# Ionisation energy, band gap and mean nearest-neighbour distance of films that contain tellurium

Calculations with PBEsol, run in Quantum ESPRESSO, gave the ionisation energy, band gap and mean nearest-neighbour distance of 13 films that contain tellurium, which are listed in the table.

```json
[
  {"crystal": "Zn2TeSe(11-20)", "crystal structure": "P3m1", "film": "4.1 Å", "ionisation energy (eV)": 5.8, "band gap (eV)": 2.7, "mean nearest-neighbour distance (Å)": 2.4179},
  {"crystal": "Zn5Te3Se2(11-20)", "crystal structure": "R3m", "film": "4.2 Å", "ionisation energy (eV)": 5.5, "band gap (eV)": 2.4, "mean nearest-neighbour distance (Å)": 2.4657},
  {"crystal": "YTeF(11-20)", "crystal structure": "R-3m", "film": "4.1 Å", "ionisation energy (eV)": 5.7, "band gap (eV)": 1.9, "mean nearest-neighbour distance (Å)": 2.5466},
  {"crystal": "Cd3HgTe3Se(11-20)", "crystal structure": "R3m", "film": "4.5 Å", "ionisation energy (eV)": 5.3, "band gap (eV)": 1.7, "mean nearest-neighbour distance (Å)": 2.6846},
  {"crystal": "CsInTe3(010)", "crystal structure": "P2_1/c", "film": "6.6 Å", "ionisation energy (eV)": 4.5, "band gap (eV)": 1.6, "mean nearest-neighbour distance (Å)": 2.9755},
  {"crystal": "HgCdTe2(11-20)", "crystal structure": "P3m1", "film": "6.9 Å", "ionisation energy (eV)": 5.3, "band gap (eV)": 1.4, "mean nearest-neighbour distance (Å)": 2.7700},
  {"crystal": "ZnCdHgTe3(100)", "crystal structure": "Imm2", "film": "6.7 Å", "ionisation energy (eV)": 5.0, "band gap (eV)": 1.1, "mean nearest-neighbour distance (Å)": 2.6981},
  {"crystal": "CaTe(110)", "crystal structure": "rock salt", "film": "6.7 Å", "ionisation energy (eV)": 3.9, "band gap (eV)": 0.9, "mean nearest-neighbour distance (Å)": 3.0935},
  {"crystal": "Hg5Te3Se2(11-20)", "crystal structure": "R3m", "film": "9.0 Å", "ionisation energy (eV)": 5.0, "band gap (eV)": 0.6, "mean nearest-neighbour distance (Å)": 2.6710},
  {"crystal": "Pb3Te2Se(10-10)", "crystal structure": "P-3m1", "film": "15.5 Å", "ionisation energy (eV)": 4.6, "band gap (eV)": 0.5, "mean nearest-neighbour distance (Å)": 3.0129},
  {"crystal": "HgTe(10-10)", "crystal structure": "wurtzite", "film": "12.0 Å", "ionisation energy (eV)": 4.9, "band gap (eV)": 0.3, "mean nearest-neighbour distance (Å)": 2.7813},
  {"crystal": "Sb4Te3Se3(110)", "crystal structure": "P-1", "film": "14.0 Å", "ionisation energy (eV)": 4.9, "band gap (eV)": 0.3, "mean nearest-neighbour distance (Å)": 2.7567},
  {"crystal": "Pb4TeSe3(100)", "crystal structure": "C2/m", "film": "7.1 Å", "ionisation energy (eV)": 5.2, "band gap (eV)": 0.2, "mean nearest-neighbour distance (Å)": 2.8593}
]
```

Crystals with a higher ionisation energy mostly had a smaller mean nearest-neighbour distance. Comparing HgCdTe2(11-20) with Hg5Te3Se2(11-20) went against the tendency: the ionisation energy of HgCdTe2(11-20) was higher (5.3 eV against 5.0 eV), yet its mean nearest-neighbour distance was larger (2.7700 Å against 2.6710 Å). Likewise, Sb4Te3Se3(110) had a mean nearest-neighbour distance of 2.7567 Å while Pb4TeSe3(100) had one of 2.8593 Å, which was larger, even though Pb4TeSe3(100) had the higher ionisation energy (5.2 eV against 4.9 eV). In this set, the mean nearest-neighbour distance was largest for CaTe(110), with 3.0935 Å, and smallest for Zn2TeSe(11-20), with 2.4179 Å.